**Densities in a set of crystals of two elements**

The table below lists densities for 13 crystals of two elements, calculated with r2SCANh in VASP 6.6.1. The mean atomic mass column comes from the formulas, not from the calculations.

\begin{tabular}{lrrr}
\hline
crystal & structure & density (g/cm³) & mean atomic mass (u) \\
\hline
PtB & rock salt & 15.04 & 102.95 \\
KBr & rock salt & 2.75 & 59.50 \\
SiC & wurtzite & 3.24 & 20.05 \\
MnO & rock salt & 5.36 & 35.47 \\
PtSe2 & CdI2 type & 8.86 & 117.67 \\
RbBr & rock salt & 3.31 & 82.69 \\
CdTe & zinc blende & 5.65 & 120.00 \\
SrCl2 & fluorite & 3.08 & 52.84 \\
KI & rock salt & 3.10 & 83.00 \\
KCl & rock salt & 1.99 & 37.27 \\
SrO & rock salt & 5.01 & 51.81 \\
PbTe & rock salt & 8.02 & 167.40 \\
CdSe & zinc blende & 5.49 & 95.69 \\
\hline
\end{tabular}

Of all entries, PtB shows the highest density (15.04 g/cm³) and KCl the lowest (1.99 g/cm³). Crystals with a higher mean atomic mass tend to have a higher density as well, though not in every case.

KBr and MnO go against this tendency. KBr has the higher mean atomic mass (59.50 u against 35.47 u), yet its density is lower (2.75 g/cm³ against 5.36 g/cm³). Although KBr has heavier atoms than MnO, its density is lower. This comes entirely from the volume per atom, which is 35.9 Å³ for KBr and 11.0 Å³ for MnO. Density is mean atomic mass divided by that volume, so the extra room more than offsets the extra mass.